We list 11 crystals of space group I-42m that contain oxygen in the table below. Each row shows the minimum direct gap and effective electron mass of one crystal. These values were computed with PBEsol in VASP. The calculations do not settle whether all of these crystals can be made. Some of them are purely hypothetical.

```
crystal    minimum direct gap (eV)  electron mass (mₑ)
LuYAl2O6                       3.7                0.70
LiHf2SbO6                      1.8                0.48
RbYSn2O6                       1.5                0.31
BaHfGa2O6                      2.6                0.40
Rb3TaO8                        3.3                1.32
ScAgSn2O6                      1.6                0.30
LaAl2SbO6                      1.9                0.28
KLi2AsO4                       4.3                0.54
KNa2AsO4                       3.8                0.45
Zr2HfSnO8                      3.7                0.72
KLaSn2O6                       1.7                0.32
```

As a rule, a larger minimum direct gap goes with a larger effective electron mass in this table. Compare KLi2AsO4 with Rb3TaO8. The minimum direct gap is larger for KLi2AsO4 (4.3 eV against 3.3 eV). The effective electron mass is smaller for KLi2AsO4 (0.54 mₑ against 1.32 mₑ). This runs against the tendency. The comparison of BaHfGa2O6 with LiHf2SbO6 also runs against the tendency. The minimum direct gap is 2.6 eV for BaHfGa2O6 and 1.8 eV for LiHf2SbO6, so it is larger for BaHfGa2O6. The effective electron mass is 0.40 mₑ for BaHfGa2O6 and 0.48 mₑ for LiHf2SbO6, so it is smaller for BaHfGa2O6. The effective electron mass ranges from 0.28 mₑ for LaAl2SbO6 to 1.32 mₑ for Rb3TaO8.